This log entry collects the ionisation energy and band gap of 19 films that contain selenium, calculated at the HSE06@PBE level in GPAW. Before these calculations, all crystal structures had been relaxed with PBE.

```
crystal,crystal structure,film,ionisation energy (eV),band gap (eV)
LiSbSe2(010),Cm,11.4 Å,5.3,1.125
Ge3TeSeS(010),Cm,8.0 Å,5.2,1.147
KSbSe2(001),P2/c,12.5 Å,5.3,1.681
Al2SeS(100),Pmn2_1,9.4 Å,5.6,1.734
ZnIn2Se4(101),I-42m,10.5 Å,6.4,1.814
Mg2Zn3SnSe3S3(10-10),P31m,18.1 Å,5.2,1.931
Bi2Sb2Te3Se3(010),Cm,4.2 Å,5.6,2.378
GaPSe4(100),I-4,6.0 Å,6.4,2.484
Cd2SeS(11-20),–,"8 Å, Se at the surface",6.6,2.576
Zn4Te2SeS(010),Cm,10.4 Å,6.1,2.589
Zn4SeS3(10-10),–,"13 Å, Se at the surface",6.3,2.722
MgCd2Se3(10-10),P6_3mc,3.8 Å,6.3,2.836
ZnSe(110),zinc blende,6.1 Å,6.4,2.867
MgCd2SeS2(11-20),P3m1,6.3 Å,6.6,2.905
Zn3TeSeS(010),Cm,6.1 Å,6.3,2.916
MgZn3Se2S2(11-20),P3m1,10.0 Å,6.6,3.133
MgZnSe2(10-10),P6_3mc,3.6 Å,6.7,3.410
MgCdSe2(11-20),P3m1,4.3 Å,6.8,3.425
Cs2SeC2SN2(100),–,"8 Å, Se at the surface",6.0,4.699
```

- As a rule, though with exceptions, the ionisation energy is higher in crystals whose band gap is larger.
- Compared with Cd2SeS(11-20), Cs2SeC2SN2(100) has a larger band gap, 4.699 eV against 2.576 eV, and nevertheless a lower ionisation energy, 6.0 eV against 6.6 eV.
- The 3 crystals that contain antimony have a mean band gap of 1.728 eV, against 2.699 eV for the rest.